### Crystals that contain phosphorus: computed band gaps

For 11 crystals that contain phosphorus we compute the band gaps with evGW@r2SCAN in VASP 6.6.1. The table gives the values. A relaxation with HSE06 precedes these calculations and fixes the structures. We compute the mean atomic mass from the formula rather than from the simulations.

```
crystal       structure  mean atomic mass (u)  band gap (eV)
Al3BP4             Amm2                 26.96           1.85
Al3GaP4            Amm2                 34.32           2.53
Mg3BeGe4P8           C2                 38.76           2.03
MgGeP2            I-42d                 39.72           2.16
GaP         zinc blende                 50.35           2.44
Cd2Si2AsP3           C2                 56.10           1.86
Ga4SbP3           P-43m                 61.70           1.29
Cd2Ge2AsP3           C2                 67.24           1.42
ZnSnAsP      I2_12_12_1                 72.50           1.18
Ga2SbP            P-4m2                 73.05           1.00
Cd2Sn2AsP3           C2                 78.76           0.85
```

Among the crystals, Al3GaP4 reaches the largest band gap with 2.53 eV, while Cd2Sn2AsP3 shows the smallest band gap with 0.85 eV. Crystals with a larger band gap mostly have a lower mean atomic mass. A case that does not fit is the comparison of GaP (band gap 2.44 eV, mean atomic mass 50.35 u) with Al3BP4 (band gap 1.85 eV, mean atomic mass 26.96 u), where the larger band gap is accompanied by a higher mean atomic mass. Averaging over the 4 crystals that contain arsenic, we obtain a band gap of 1.33 eV. The remaining crystals average 1.90 eV. Close values of the band gap (1.85 eV for Al3BP4, 1.86 eV for Cd2Si2AsP3) do not bring close values of the mean atomic mass, which are 26.96 u and 56.10 u. Going down the group in the series Cd2Si2AsP3 1.86 eV, Cd2Ge2AsP3 1.42 eV, Cd2Sn2AsP3 0.85 eV, we see the band gap decrease step by step.